### Computed maximum atomic spin moments for crystals that contain vanadium

Calculations with PBE in Quantum ESPRESSO 7.5 supply the maximum atomic spin moments of 10 crystals that contain vanadium, which the following table sets side by side. The structures come from an earlier relaxation with PBEsol. One column, the mean atomic mass, stands apart: the formula determines it, not the calculations.

```
crystal  structure  mean atomic mass (u)  max. spin moment of an atom (μB)
VCo3        I4/mmm                    57                             1.114
HfV3O8        C2/m                    38                             0.829
VO2         rutile                    28                             0.839
NaVO2         R-3m                    26                             1.484
MgVAs         Fmm2                    50                             0.931
HfV7N8        P2/m                    40                             0.530
Ti3VO8        Cmmm                    27                             0.679
HfVO4         Cmmm                    49                             0.834
VMnAsP        P3m1                    53                             1.836
NbV3O8        Cmmm                    31                             1.045
```

The mean atomic mass and the maximum atomic spin moment show no clear relation in this table. Split the table in two: 3 crystals contain hafnium and average a maximum atomic spin moment of 0.731 μB, and the remaining ones average 1.133 μB. No crystal here has a maximum atomic spin moment above that of VMnAsP, 1.836 μB, and none falls below that of HfV7N8, 0.530 μB.